The 7 crystals of space group R-3m that contain nitrogen considered here were each calculated with r2SCAN, using GPAW 26.7.0, and their effective hole mass, formation energy, mean nearest-neighbour distance and effective electron mass are collected in the table.

| crystal | hole mass (mₑ) | formation energy (eV/atom) | mean nearest-neighbour distance (Å) | electron mass (mₑ) |
|---|---|---|---|---|
| RbNbN2 | 0.3 | -0.798 | 2.32 | 0.50 |
| RbTaN2 | 0.4 | -0.909 | 2.32 | 0.47 |
| NaTaN2 | 0.4 | -1.107 | 2.20 | 0.63 |
| NaNbN2 | 0.3 | -0.994 | 2.20 | 0.64 |
| TaAgN2 | 0.4 | -0.612 | 2.10 | 0.37 |
| TaCuN2 | 0.4 | -0.691 | 1.91 | 0.35 |
| CaCN2 | 0.9 | -1.040 | 1.54 | 0.60 |

Crystals with a higher formation energy tend to have a smaller effective electron mass, although the trend is not without exceptions. RbNbN2 and RbTaN2 go against this tendency. RbNbN2 has the higher formation energy of the two (-0.798 eV/atom against -0.909 eV/atom). Yet its effective electron mass is larger: 0.50 mₑ against 0.47 mₑ. The highest formation energy in the table belongs to TaAgN2, with -0.612 eV/atom. At the other end of the range lies NaTaN2, with -1.107 eV/atom.